**Computed maximum gap near the Fermi level, change in volume per atom and distance to the site's neighbours of point defects in crystals that contain zirconium**

The following 15 point defects in crystals that contain zirconium were calculated with PBE. The program was the unnamed code. The table shows their maximum gap near the Fermi level, change in volume per atom and distance to the site's neighbours.

```
crystal	crystal structure	defect	max. gap near the Fermi level (eV)	change in volume (%)	mean distance to neighbours (Å)
ZrHfSiGeO8	I-4	V-doped, cell of 48 atoms	0.85	-1.67	2.1362
ZrCdSeC	P3m1	Ti-doped, cell of 36 atoms	0.92	-0.81	1.8119
ZrPdSn	half-Heusler	Al-doped, cell of 24 atoms	0.51	-0.74	2.7042
Ba2ZrHfO6	P4/mmm	Sr-doped, cell of 40 atoms	3.31	-0.49	2.9509
ZrTi2Pb3O9	P4mm	N-doped, cell of 30 atoms	1.52	-0.23	1.8462
Ba2ZrSnO6	Fm-3m	N-doped, cell of 40 atoms	2.99	0.56	2.1250
ZrSn3S8	R-3m	Cl-doped, cell of 48 atoms	0.62	0.76	2.8000
ZrHfGe2O8	I-4	Ga-doped, cell of 24 atoms	3.87	0.88	1.8786
Zr2HfTiO8	Pm	Cu-doped, cell of 48 atoms	2.10	1.24	2.1715
ZrSi2Ge2SnN8	Pm	Sb-doped, cell of 42 atoms	1.43	1.78	2.0962
ZrHfSi2O8	I-4m2	Bi-doped, cell of 48 atoms	3.74	1.91	2.3262
Zr2TeSO2	P2_1	N-doped, cell of 24 atoms	1.40	2.11	1.9910
ZrO2	P2_1/c	Y-doped, cell of 24 atoms	3.82	2.19	2.2900
ZrTi3O8	C222	S-doped, cell of 36 atoms	2.03	2.88	2.3913
Zr3N4	Fd-3m	Si-doped, cell of 28 atoms	0.30	3.04	2.7286
```

The table gives no sign of a clear link between the maximum gap near the Fermi level and the change in volume per atom. At the top of the range lies Ga-doped ZrHfGe2O8, with a maximum gap near the Fermi level of 3.87 eV. At the bottom lies Si-doped Zr3N4, with 0.30 eV. We may divide the table into two groups. The 10 crystals that contain oxygen have a mean maximum gap near the Fermi level of 2.56 eV. The others have one of 0.76 eV.